# Crystals that contain phosphorus: shear modulus and minimum optical phonon frequency

The table below lists the shear modulus and minimum optical phonon frequency of 11 crystals that contain phosphorus, as calculated with MACE-MPA-0 in MACE 0.3.16. The mean atomic mass is not a result of the calculations. It follows directly from the chemical formula.

| crystal | structure | mean atomic mass (u) | shear modulus (GPa) | min. optical phonon at Γ (cm⁻¹) |
|---|---|---|---|---|
| TaAsP | C2/m | 96 | 80.1 | 100 |
| AlIn5As2P4 | P3m1 | 73 | 27.1 | 32 |
| TaNb4P5 | C2/m | 71 | 64.9 | -124 |
| MoP | WC type | 63 | 145.2 | 198 |
| Al3CuP2Te2 | P-4m2 | 58 | 28.0 | 49 |
| Al5Sb2P3 | R3m | 47 | 32.0 | 46 |
| Al4SbAsP2 | R3m | 46 | 34.1 | 54 |
| Al2Ga4P3N3 | Cm | 39 | 42.8 | 78 |
| GaB6P7 | R3m | 25 | 72.2 | 66 |
| Al2B2PN3 | Pm | 19 | 70.5 | 187 |
| LiPO2 | R-3m | 17 | 23.1 | -388 |

On the whole, the crystals with the higher shear modulus are also those with the higher minimum optical phonon frequency. An exception is TaNb4P5. Its shear modulus of 64.9 GPa exceeds the 28.0 GPa of Al3CuP2Te2, but its minimum optical phonon frequency, -124 cm⁻¹, is lower than that of Al3CuP2Te2, 49 cm⁻¹.

Imaginary phonon frequencies are reported in the table as negative values. Any such value shows that the structure is not stable in this form.